For 14 crystals of space group Imm2 that contain selenium, the formation energy and density of states near the Fermi level were calculated with PBEsol using VASP 6.6.1, and the results are given below.

| crystal | formation energy (eV/atom) | DOS within 0.2 eV of the Fermi level (states/eV per atom) |
|---|---|---|
| Cu2GeSe3 | -0.2310 | 0.150 |
| Au2SnSe3 | -0.0666 | 0.238 |
| CdHg2TeSe2 | -0.1780 | 0.476 |
| SrCaSn2Se6 | -0.8539 | 0.140 |
| InSbTe2Se | -0.1493 | 0.418 |
| Zn2CdTeSe2 | -0.3204 | 0.257 |
| Cd2SnSeS2 | -0.4822 | 0.146 |
| Zn2SnTeSe2 | -0.3135 | 0.271 |
| Au2GeSe3 | -0.0181 | 0.287 |
| Hf2SeS | -1.4516 | 0.074 |
| Hg2SnTeSe2 | -0.2140 | 0.297 |
| ZnSn2SeS2 | -0.3378 | 0.156 |
| Ti2SeS | -1.4159 | 0.191 |
| Zr2SeS | -1.6125 | 0.103 |

Among the listed crystals, the density of states near the Fermi level of CdHg2TeSe2 is highest and that of Hf2SeS is lowest, with 0.476 states/eV per atom and 0.074 states/eV per atom respectively. For most crystals in the table, a higher formation energy is accompanied by a higher density of states near the Fermi level. An exception to this tendency is Au2SnSe3: its formation energy is higher than that of Hg2SnTeSe2 (-0.0666 eV/atom against -0.2140 eV/atom), yet its density of states near the Fermi level is lower (0.238 states/eV per atom against 0.297 states/eV per atom). A further exception is found for Au2GeSe3 and CdHg2TeSe2: the formation energy of Au2GeSe3 is higher (-0.0181 eV/atom against -0.1780 eV/atom), yet its density of states near the Fermi level is lower (0.287 states/eV per atom against 0.476 states/eV per atom). When the table is divided into the 5 crystals that contain tellurium and the rest, mean values of the density of states near the Fermi level of 0.344 states/eV per atom and 0.165 states/eV per atom are found. A steady fall of the density of states near the Fermi level is found along the series Ti2SeS 0.191 states/eV per atom, Zr2SeS 0.103 states/eV per atom, Hf2SeS 0.074 states/eV per atom, in which a single element is replaced by the next one down its group.